# Crystals that contain tellurium and their shear modulus, density, formation energy and band gap

Below you will find 12 crystals that contain tellurium. Their shear modulus, density, formation energy and band gap were computed with rVV10 in the unnamed code.

```
crystal,structure,shear modulus (GPa),density (g/cm³),formation energy (eV/atom),band gap (eV)
PTeH2C8F3,P-1,6.36,2.6,-0.277,1.03
TeCO,R3m,5.03,3.3,-0.185,2.42
Ga4Te2SeS,Cm,15.09,4.8,-0.468,0.34
TeSe11,C2,14.56,5.0,0.002,0.47
Sn2Te3S,Fmm2,7.26,5.2,-0.143,0.00
V2TeSe2S,P3m1,18.97,5.4,-0.615,0.00
GeTe,Pnma,22.42,5.7,-0.105,0.64
ZrTeSe,P-3m1,20.00,5.7,-1.072,0.00
ScGeSnSbTe5,P3m1,23.34,5.8,-0.440,0.48
Ga2Te2Se,R-3m,9.95,6.0,-0.200,0.00
W3Te5O,Cm,22.29,8.9,-0.220,0.71
W2Te3Se,P-6m2,30.18,9.1,-0.071,0.29
```

W2Te3Se comes out on top in shear modulus, at 30.18 GPa, while TeCO sits at the bottom with 5.03 GPa. On the whole, a higher shear modulus goes with a higher density in this table. Expect some exceptions. An example that breaks the pattern: V2TeSe2S (shear modulus 18.97 GPa, density 5.4 g/cm³) and Ga2Te2Se (shear modulus 9.95 GPa, density 6.0 g/cm³). Although the shear modulus of V2TeSe2S is higher, its density is lower. Keep in mind that not every crystal listed here has necessarily been made. Some are known only from calculations, and these calculations cannot show whether they can be made.